We calculated the density, lattice parameter b and volume per atom of 10 crystals of space group Pm that contain tellurium with r2SCAN+D3(BJ), using VASP. The table collects the results.

```json
[
  {"crystal": "In3SbTe6", "density (g/cm³)": 6.4, "b (Å)": 4.267, "volume per atom (Å³)": 31.913},
  {"crystal": "Al2Ga6Te3Se3S2", "density (g/cm³)": 4.6, "b (Å)": 3.838, "volume per atom (Å³)": 26.045},
  {"crystal": "W3SnTe5Se3", "density (g/cm³)": 8.6, "b (Å)": 3.456, "volume per atom (Å³)": 24.991},
  {"crystal": "W2Mo2Te5Se3", "density (g/cm³)": 8.3, "b (Å)": 3.421, "volume per atom (Å³)": 24.003},
  {"crystal": "WMoTe2Se2", "density (g/cm³)": 8.3, "b (Å)": 3.414, "volume per atom (Å³)": 23.146},
  {"crystal": "W3MoTe2Se6", "density (g/cm³)": 8.7, "b (Å)": 3.359, "volume per atom (Å³)": 21.874},
  {"crystal": "NbW3Te4S4", "density (g/cm³)": 7.9, "b (Å)": 3.353, "volume per atom (Å³)": 22.521},
  {"crystal": "W2Mo2TeSe7", "density (g/cm³)": 8.1, "b (Å)": 3.331, "volume per atom (Å³)": 21.153},
  {"crystal": "W3MoTe3SeS4", "density (g/cm³)": 8.1, "b (Å)": 3.315, "volume per atom (Å³)": 21.125},
  {"crystal": "W3MoTe2Se2S4", "density (g/cm³)": 8.0, "b (Å)": 3.287, "volume per atom (Å³)": 20.456}
]
```

The lattice parameter b ranges from 3.287 Å for W3MoTe2Se2S4 up to 4.267 Å for In3SbTe6. Crystals with a larger lattice parameter b mostly have a larger volume per atom too. Compare W3MoTe2Se6 and NbW3Te4S4. The lattice parameter b of W3MoTe2Se6 is larger, 3.359 Å against 3.353 Å, but its volume per atom is smaller: 21.874 Å³ against 22.521 Å³. Averaged over the 6 crystals that contain molybdenum, the lattice parameter b is 3.354 Å. Over the remaining ones it is 3.729 Å.